# Calculated electronic permittivity and minimum optical phonon frequency of crystals that contain chlorine

Below are 13 crystals that contain chlorine. Their electronic permittivity and minimum optical phonon frequency were calculated with PBEsol. The program was VASP.

```
crystal,structure,electronic relative permittivity,min. optical phonon at Γ (cm⁻¹)
CsHClF,Ima2,2.373,36
CsKCl2,R-3m,2.472,69
LiClO3,P2_1/m,2.479,-37
Rb4HCl3,P4/mmm,2.498,28
Li4BN2Cl,P4/mmm,2.506,163
K2BrCl,C2/m,2.506,60
LiClO3,Pnma,2.668,50
Cs2ClF,P4/mbm,2.695,-26
Na5Br2Cl3,C2/m,2.720,70
LiCuCl2,Pmn2_1,3.586,41
Sr2NCl,R-3m,4.831,109
Tl2AgBiCl6,Fm-3m,5.143,-70
PbBiClO2,Cmcm,5.968,69
```

The highest minimum optical phonon frequency in the table belongs to Li4BN2Cl, at 163 cm⁻¹. The lowest belongs to Tl2AgBiCl6, at -70 cm⁻¹. The minimum optical phonon frequency does not tell us much about the electronic permittivity here. Check the phonon table for negative frequencies. Each one stands for an imaginary frequency. Their presence means that this form of the structure is not stable. Whether all of these crystals can be made is not answered by such calculations. Some of them have only been studied on paper.